Calculated maximum shift of a host atom and density of states near the Fermi level of oxygen interstitials

For 16 oxygen interstitials we calculated the maximum shift of a host atom and density of states near the Fermi level with r2SCAN in the unnamed plane-wave code. The values are set out in the following table.

```json
[
  {"crystal": "Cu6SnO8", "crystal structure": "Fm-3m", "defect": "O interstitial, cell of 31 atoms", "max. shift of a host atom (Å)": 0.270, "DOS within 0.4 eV of the Fermi level (states/eV per atom)": 0.53},
  {"crystal": "La", "crystal structure": "fcc", "defect": "O interstitial, cell of 37 atoms", "max. shift of a host atom (Å)": 0.108, "DOS within 0.4 eV of the Fermi level (states/eV per atom)": 1.52},
  {"crystal": "SrW4O12", "crystal structure": "Im-3m", "defect": "O interstitial, cell of 35 atoms", "max. shift of a host atom (Å)": 0.038, "DOS within 0.4 eV of the Fermi level (states/eV per atom)": 0.37},
  {"crystal": "Zr2Hf3N5", "crystal structure": "R-3m", "defect": "O interstitial, cell of 41 atoms", "max. shift of a host atom (Å)": 0.273, "DOS within 0.4 eV of the Fermi level (states/eV per atom)": 0.28},
  {"crystal": "Pd2PtIrSi4", "crystal structure": "Pm", "defect": "O interstitial, cell of 33 atoms", "max. shift of a host atom (Å)": 0.517, "DOS within 0.4 eV of the Fermi level (states/eV per atom)": 0.19},
  {"crystal": "Ta3W2", "crystal structure": "Fmmm", "defect": "O interstitial, cell of 36 atoms", "max. shift of a host atom (Å)": 0.356, "DOS within 0.4 eV of the Fermi level (states/eV per atom)": 0.70},
  {"crystal": "Rh", "crystal structure": "fcc", "defect": "O interstitial, cell of 28 atoms", "max. shift of a host atom (Å)": 0.226, "DOS within 0.4 eV of the Fermi level (states/eV per atom)": 1.28},
  {"crystal": "BaIr2O6", "crystal structure": "P-31m", "defect": "O interstitial, cell of 28 atoms", "max. shift of a host atom (Å)": 0.881, "DOS within 0.4 eV of the Fermi level (states/eV per atom)": 0.55},
  {"crystal": "RuO2", "crystal structure": "rutile", "defect": "O interstitial, cell of 25 atoms", "max. shift of a host atom (Å)": 0.680, "DOS within 0.4 eV of the Fermi level (states/eV per atom)": 0.57},
  {"crystal": "Tl", "crystal structure": "hcp", "defect": "O interstitial, −1% biaxial strain in the (0001) plane, cell of 37 atoms", "max. shift of a host atom (Å)": 0.096, "DOS within 0.4 eV of the Fermi level (states/eV per atom)": 0.44},
  {"crystal": "OsMo3", "crystal structure": "Pm-3n", "defect": "O interstitial, cell of 33 atoms", "max. shift of a host atom (Å)": 0.226, "DOS within 0.4 eV of the Fermi level (states/eV per atom)": 0.85},
  {"crystal": "Ba2IrO4", "crystal structure": "I4/mmm", "defect": "O interstitial, cell of 36 atoms", "max. shift of a host atom (Å)": 0.304, "DOS within 0.4 eV of the Fermi level (states/eV per atom)": 0.57},
  {"crystal": "In4Te3", "crystal structure": "R-3m", "defect": "O interstitial, cell of 29 atoms", "max. shift of a host atom (Å)": 0.768, "DOS within 0.4 eV of the Fermi level (states/eV per atom)": 0.39},
  {"crystal": "CuO", "crystal structure": "P4_2/mmc", "defect": "O interstitial, cell of 33 atoms", "max. shift of a host atom (Å)": 0.685, "DOS within 0.4 eV of the Fermi level (states/eV per atom)": 0.51},
  {"crystal": "MoN", "crystal structure": "P6_3mc", "defect": "O interstitial, cell of 49 atoms", "max. shift of a host atom (Å)": 0.417, "DOS within 0.4 eV of the Fermi level (states/eV per atom)": 0.34},
  {"crystal": "Zr3TiNb2N6", "crystal structure": "Cm", "defect": "O interstitial, cell of 25 atoms", "max. shift of a host atom (Å)": 0.327, "DOS within 0.4 eV of the Fermi level (states/eV per atom)": 0.31}
]
```

In this table there is no clear relationship between maximum shift of a host atom and density of states near the Fermi level. Of the crystals listed, the O interstitial in La has the highest density of states near the Fermi level (1.52 states/eV per atom) and the O interstitial in Pd2PtIrSi4 the lowest (0.19 states/eV per atom). For the 3 entries that contain nitrogen, the mean density of states near the Fermi level is 0.31 states/eV per atom. The remaining entries have a mean of 0.65 states/eV per atom.